**Table of formation energy and mean nearest-neighbour distance for crystals of space group P-3m1**

Calculated values, MACE-MPA-0 in MACE: formation energy and mean nearest-neighbour distance for 15 crystals of space group P-3m1, one row per crystal.

```
crystal,formation energy (eV/atom),mean nearest-neighbour distance (Å)
RuMo,0.121,2.65
ZnFe2HgSb4,0.078,2.65
Fe3Co2Ni,-0.013,2.47
VMoSe2,-0.192,2.54
VCrAs2,-0.288,2.51
MgCu2SnS4,-0.420,2.26
SrMn2As2,-0.480,2.57
KAuO2,-0.513,2.40
Ga3Pt2,-0.616,2.54
Ti4In2CN,-0.908,2.34
GaIn3Cu4O8,-1.293,1.94
AlGa3Cu4O8,-1.644,1.90
GdY2N3,-1.712,2.47
Mg2SnO3,-2.109,2.21
Gd2O3,-3.588,2.32
```

The formation energy runs from -3.588 eV/atom for Gd2O3 up to 0.121 eV/atom for RuMo. Where the mean nearest-neighbour distance is larger, the formation energy is usually higher too. The rule is not strict. Compare GdY2N3 and MgCu2SnS4. The mean nearest-neighbour distance of GdY2N3 is larger (2.47 Å against 2.26 Å), and still its formation energy is lower (-1.712 eV/atom against -0.420 eV/atom). Mean formation energy: -1.829 eV/atom over the 5 crystals that contain oxygen, -0.443 eV/atom over all others. These calculations don't tell me whether all of these crystals can actually be made. Some exist only on paper.